# Point defects in crystals that contain tin, outward shift of the neighbours and maximum shift of a host atom from calculation

The table lists the outward shift of the neighbours and maximum shift of a host atom of 11 point defects in crystals that contain tin, calculated with PBEsol in the unnamed plane-wave code.

\begin{tabular}{lrrrr}
\hline
crystal & crystal structure & defect & mean outward shift of neighbours (Å) & max. shift of a host atom (Å) \\
\hline
Sn3Pb3Se5S & P3m1 & Pb vacancy (site 2 of 3), cell of 35 atoms & 0.074 & 0.110 \\
Nb4Sn3 & I4/mmm & Sn-on-Nb antisite (14-fold site), cell of 35 atoms & 0.052 & 0.160 \\
Ni2CuAg3Sn2 & Amm2 & Ni-on-Cu antisite, cell of 32 atoms & -0.060 & 0.498 \\
Cu4SnP10 & R3m & Cu vacancy (3-fold site), cell of 29 atoms & -0.112 & 0.135 \\
SiGe2Sn & R3m & Ge-on-Sn antisite (site 2 of 2), cell of 32 atoms & -0.118 & 0.167 \\
Ge3SnPb2 & I-4m2 & Ge-on-Sn antisite, cell of 30 atoms & -0.147 & 0.148 \\
Fe3Sn & Fm-3m & Fe-on-Sn antisite, cell of 32 atoms & -0.151 & 0.151 \\
Si6GeSnO16 & C2 & O vacancy (site 3 of 8), cell of 23 atoms & -0.272 & 0.909 \\
Cd3Cu2Sn3O8 & C2 & O vacancy (next to 1 Cu and 1 Sn), cell of 31 atoms & -0.322 & 0.553 \\
In2SnTe & I-42d & In vacancy, cell of 31 atoms & -0.375 & 0.821 \\
AuSnAs & C2 & Sn vacancy, cell of 35 atoms & -0.440 & 1.364 \\
\hline
\end{tabular}

Crystals with a larger outward shift of the neighbours tend to have a smaller maximum shift of a host atom. Compared with the Ge-on-Sn antisite in Ge3SnPb2, the Ni-on-Cu antisite in Ni2CuAg3Sn2 has a larger outward shift of the neighbours (−0.060 Å against −0.147 Å), while its maximum shift of a host atom is larger (0.498 Å against 0.148 Å).